For 11 crystals of space group P-42m, the Debye temperature, Young's modulus and lattice parameter a given below were obtained from LDA calculations carried out in CP2K.

| crystal | elastic Debye temperature (K) | Young's modulus (GPa) | a (Å) |
|---|---|---|---|
| CaCdHg6S8 | 160.20 | 36.1 | 5.8645 |
| Al2HgTe4 | 186.36 | 47.0 | 5.9081 |
| ZnAl2Te4 | 234.15 | 61.2 | 5.8478 |
| In4SbAs2P | 237.60 | 68.9 | 6.1081 |
| In4SbAsP2 | 248.61 | 71.6 | 6.0420 |
| Al4Bi2SbAs | 263.48 | 79.1 | 6.0596 |
| Ga4SbAsP2 | 356.70 | 115.2 | 5.6168 |
| Si5GeSn2 | 410.86 | 125.7 | 5.6646 |
| Al4SbAsP2 | 415.08 | 107.0 | 5.6438 |
| AlGaIn2N4 | 508.97 | 206.3 | 4.6602 |
| Si5Ge2C | 575.07 | 178.7 | 5.1563 |

Young's modulus and Debye temperature are positively correlated in this set: crystals whose Young's modulus is higher mostly have a higher Debye temperature. This does not apply to every pair. Ga4SbAsP2 has a higher Young's modulus than Al4SbAsP2 (115.2 GPa and 107.0 GPa) and nevertheless a lower Debye temperature (356.70 K and 415.08 K). For Al4SbAsP2 415.08 K, Ga4SbAsP2 356.70 K, In4SbAsP2 248.61 K, where only one element changes down a group, each step brings a drop in the Debye temperature. Si5Ge2C and CaCdHg6S8 mark the two ends of the Debye temperature range, at 575.07 K and 160.20 K respectively. Not all of these crystals are necessarily makeable, and calculations of this kind do not decide the matter. Some exist only on paper.